The table lists the calculated density, mean nearest-neighbour distance, band gap and effective electron mass of 12 crystals that contain magnesium. All values were obtained with PBEsol in ABINIT 10.8.3.

| crystal | structure | density (g/cm³) | mean nearest-neighbour distance (Å) | band gap (eV) | electron mass (mₑ) |
|---|---|---|---|---|---|
| MgSiN2 | P3m1 | 3.1 | 1.7835 | 1.55 | 0.279 |
| Mg4SiSnO8 | P3m1 | 3.9 | 1.8628 | 2.94 | 0.418 |
| MgGeO3 | R-3 | 4.9 | 1.9061 | 3.84 | 0.329 |
| MgZnAl4O8 | F-43m | 4.1 | 1.9197 | 4.42 | 0.366 |
| Mg3SbH3 | Pm-3m | 2.3 | 2.6037 | 1.35 | 0.231 |
| Mg3Zn3Te5Se | P31m | 4.6 | 2.6121 | 1.02 | 0.109 |
| MgZn2Te3 | P3m1 | 5.0 | 2.6515 | 1.31 | 0.100 |
| Mg5Te4Se | I-4 | 3.7 | 2.6859 | 2.29 | 0.168 |
| Mg7ZnSe8 | Cmmm | 4.5 | 2.6913 | 0.96 | 0.259 |
| KMgP | P4/nmm | 2.1 | 2.8769 | 1.74 | 0.198 |
| KMgAs | P4/nmm | 2.9 | 2.9548 | 1.20 | 0.139 |
| KMgBi | P4/nmm | 4.6 | 3.2053 | 0.45 | 0.058 |

The band gap ranges from 0.45 eV for KMgBi to 4.42 eV for MgZnAl4O8. Across the table, the effective electron mass mostly increases with the band gap. The tendency does not hold for MgZn2Te3 compared with Mg7ZnSe8. Although the band gap of MgZn2Te3 is larger, at 1.31 eV against 0.96 eV, its effective electron mass of 0.100 mₑ is smaller than the 0.259 mₑ of Mg7ZnSe8. The 3 crystals that contain oxygen have a mean band gap of 3.73 eV, the others a mean of 1.32 eV.